**Results for the formation energy, minimum direct gap and mean nearest-neighbour distance of crystals of space group P-4m2**

We calculated the formation energy, minimum direct gap and mean nearest-neighbour distance of 6 crystals of space group P-4m2 with RPBE, using VASP, and collected the results in the table below. The mean atomic mass was not a result of the calculations but followed from the chemical formula.

| crystal | formation energy (eV/atom) | mean atomic mass (u) | minimum direct gap (eV) | mean nearest-neighbour distance (Å) |
|---|---|---|---|---|
| AlBN2 | -0.8082 | 16.5 | 3.1 | 1.71 |
| ScTaO4 | -2.8467 | 48.3 | 2.9 | 2.03 |
| YTaO4 | -2.8530 | 55.6 | 2.8 | 2.11 |
| LaTaO4 | -2.7271 | 64.0 | 2.8 | 2.17 |
| LuTaO4 | -2.9091 | 70.0 | 2.8 | 2.08 |
| Al2GaInSb4 | -0.1714 | 90.7 | 0.2 | 2.75 |

Across the table, the minimum direct gap mostly decreased where the mean nearest-neighbour distance increased. Among these crystals, the minimum direct gap was largest for AlBN2, with 3.1 eV, and smallest for Al2GaInSb4, with 0.2 eV.